Crystals that contain magnesium: calculated minimum direct gaps

We report the minimum direct gaps of 11 crystals that contain magnesium, calculated at the MS2 level with GPAW 26.7.0. Structural relaxation was done separately, with PBEsol. We list the mean atomic mass for reference. It follows from the formula.

```
crystal            mean atomic mass (u)  minimum direct gap (eV)
MgSiN2 (R-3m)                        20                    5.777
MgS (P6_3mc)                         28                    4.184
MgSiN2 (I-42d)                       20                    4.024
MgO (wurtzite)                       20                    3.757
Mg3ZnO4 (Pm-3m)                      25                    3.713
MgSnO3 (R-3)                         38                    3.308
MgZn2Se3 (I-4m2)                     65                    2.133
MgSnSe2 (R-3m)                       75                    0.648
MgZnHg2Te4 (Pmm2)                   125                    0.573
MgZnHg2Se4 (Pmm2)                   101                    0.498
MgZn8CdO10 (P3m1)                    41                    0.316
```

Crystals with a higher mean atomic mass tend to have a smaller minimum direct gap. MgS and MgO go against this trend: MgS has the higher mean atomic mass of the two (28 u against 20 u), yet its minimum direct gap is larger (4.184 eV against 3.757 eV). We see the same departure for MgSnSe2 compared with MgZn8CdO10. The mean atomic mass is higher for MgSnSe2 (75 u against 41 u), yet the minimum direct gap is larger for MgSnSe2 (0.648 eV against 0.316 eV).

The calculations say nothing about whether each of these crystals can be made, and a few are so far only on paper.